### Electron affinity and surface energy of films that contain phosphorus

For 12 films that contain phosphorus, the table gives the electron affinity and surface energy. These values come from calculations with PBEsol, carried out in GPAW 26.7.0.

```
crystal,crystal structure,film,electron affinity (eV),surface energy (J/m²)
Zn2PI(11-20),R3m,6.0 Å,3.63,0.370
Ba2PCl(11-20),R-3m,4.6 Å,1.64,0.514
AlIn2Sb2P(010),Cm,6.6 Å,4.73,0.590
KZnP(11-20),P6_3/mmc,8.1 Å,2.42,0.595
SrCd2SbP(11-20),P3m1,6.8 Å,3.67,0.608
Ga2PN(11-20),P3m1,3.5 Å,3.17,0.654
InBAsP(100),Pmn2_1,5.5 Å,4.77,0.779
InB2P3(100),Imm2,3.4 Å,4.02,0.795
Al2AsP(11-20),R3m,17.7 Å,4.58,0.888
AlP(11-20),wurtzite,11.6 Å,4.06,0.908
AlB3As2P2(010),Cm,8.5 Å,4.81,1.028
TaPO5(100),P4/nmm,9.7 Å,5.08,1.387
```

If we compare the electron affinity with the surface energy, we find that the two rise together for the most part. The tendency does not always hold. For AlIn2Sb2P(010) the electron affinity is 4.73 eV, for Ga2PN(11-20) it is 3.17 eV. The surface energy of AlIn2Sb2P(010) is 0.590 J/m², which is lower than the 0.654 J/m² of Ga2PN(11-20). A close match in electron affinity does not guarantee one in surface energy. AlIn2Sb2P(010) and AlB3As2P2(010), at 4.73 eV and 4.81 eV, have surface energies of 0.590 J/m² and 1.028 J/m². The 3 crystals that contain arsenic have a mean electron affinity of 4.72 eV, the others one of 3.60 eV. No crystal in the table exceeds TaPO5(100) in electron affinity, which reaches 5.08 eV there, and none falls below Ba2PCl(11-20), at 1.64 eV.